Substitution energy and maximum gap near the Fermi level of lead-doped crystals

For 10 lead-doped crystals, the substitution energy and maximum gap near the Fermi level given below were obtained from PBE calculations performed with Quantum ESPRESSO.

\begin{tabular}{lrrrr}
\hline
crystal & crystal structure & defect & substitution energy (eV) & max. gap near the Fermi level (eV) \\
\hline
ScNiSb & half-Heusler & Pb-doped, cell of 24 atoms & 1.5 & 0.24 \\
GaInP2 & P3m1 & Pb-doped, cell of 36 atoms & 1.5 & 0.33 \\
Al3InAs4 & P-43m & Pb-doped, cell of 32 atoms & 1.8 & 0.52 \\
InGaZnO4 & R3m & Pb-doped, cell of 28 atoms & 3.7 & 0.54 \\
InAlN2 & Cm & Pb-doped, cell of 36 atoms & 5.1 & 0.63 \\
ScAl2GaS6 & R3 & Pb-doped, cell of 30 atoms & 2.3 & 0.85 \\
In2Ge2O7 & C2/m & Pb-doped, cell of 33 atoms & 1.8 & 1.24 \\
Al2GaInN4 & P-42m & Pb-doped, cell of 32 atoms & 2.8 & 1.41 \\
Al2O3 & R-3c & Pb-doped, cell of 40 atoms & 8.3 & 2.83 \\
KSrVO4 & Pnma & Pb-doped, cell of 28 atoms & 4.2 & 3.62 \\
\hline
\end{tabular}

The mean substitution energy is 4.5 eV for the 4 crystals that contain oxygen and 2.5 eV for the rest of the set. For most of the crystals, a larger maximum gap near the Fermi level goes together with a higher substitution energy. One departure from the trend involves Pb-doped In2Ge2O7 and Pb-doped InGaZnO4: Pb-doped In2Ge2O7 has the larger maximum gap near the Fermi level of the two (1.24 eV versus 0.54 eV) but the lower substitution energy (1.8 eV versus 3.7 eV). The trend is also broken by Pb-doped Al2GaInN4 relative to Pb-doped InAlN2: despite a larger maximum gap near the Fermi level (1.41 eV versus 0.63 eV), Pb-doped Al2GaInN4 shows a substitution energy of 2.8 eV, which is lower than the 5.1 eV of Pb-doped InAlN2.